Calculations with r2SCAN+rVV10, run in VASP, supplied the mean nearest-neighbour distance and density of states near the Fermi level of the 16 crystals of space group R3m collected in the table below.

| crystal | mean nearest-neighbour distance (Å) | DOS within 0.2 eV of the Fermi level (states/eV per atom) |
|---|---|---|
| AlGaAsN | 2.0297 | 0.21 |
| SnPbSe3 | 2.7687 | 0.20 |
| NbVBC | 2.1555 | 0.46 |
| GeSn2C2 | 2.1558 | 0.27 |
| GePbC2 | 2.0504 | 0.34 |
| Ge3N2 | 2.1104 | 0.23 |
| SnBiSbSe4 | 2.8460 | 0.35 |
| HfSi4Ge2C3 | 2.0894 | 0.23 |
| SnTeSe | 2.9170 | 0.50 |
| Ga3In2As4N | 2.3610 | 0.08 |
| ScGeSbTe4 | 2.8999 | 0.09 |
| Nb3V3Fe2 | 2.5769 | 0.79 |
| Zr3N2 | 2.2668 | 0.69 |
| Ni2AsI | 2.3573 | 1.09 |
| GeSn4C3 | 2.2423 | 0.14 |
| HgSnBi2 | 2.8876 | 0.22 |

No consistent relation between the mean nearest-neighbour distance and the density of states near the Fermi level emerges from these values. Of all the crystals listed, Ni2AsI has the highest density of states near the Fermi level, namely 1.09 states/eV per atom, and Ga3In2As4N the lowest, namely 0.08 states/eV per atom.